### Table of volume per atom, density and formation energy: crystals that contain phosphorus

Using SevenNet at the SevenNet-0 level, I obtained the volume per atom, density and formation energy of 9 crystals that contain phosphorus, as listed below. The mean atomic mass is not a result of my calculations. It follows directly from the formula.

```
crystal       structure  mean atomic mass (u)  volume per atom (Å³)  density (g/cm³)  formation energy (eV/atom)
Sr5P3O12            P-1                    36                 13.04            4.602                      -2.329
GaPO4            P3_121                    27                 13.67            3.335                      -2.161
Ti2P              P-62m                    42                 14.75            4.755                      -1.148
Al10GaInP6N6         P1                    30                 15.48            3.236                      -0.622
AlGa2As2P            Pm                    58                 22.66            4.241                      -0.434
Al2Ga2As3P           Cm                    56                 22.90            4.070                      -0.454
CaYPS            P4/mmm                    48                 23.02            3.463                      -1.814
Al2In3AsP4           Cm                    60                 24.49            4.050                      -0.366
In6SbAsP4            Cm                    84                 28.44            4.911                      -0.176
```

The volume per atom is largest for In6SbAsP4, with 28.44 Å³, and smallest for Sr5P3O12, with 13.04 Å³. In most cases, the crystal with the higher mean atomic mass also has the larger volume per atom. One counterexample is AlGa2As2P compared with CaYPS. Its mean atomic mass is higher (58 u versus 48 u), while its volume per atom is smaller (22.66 Å³ versus 23.02 Å³).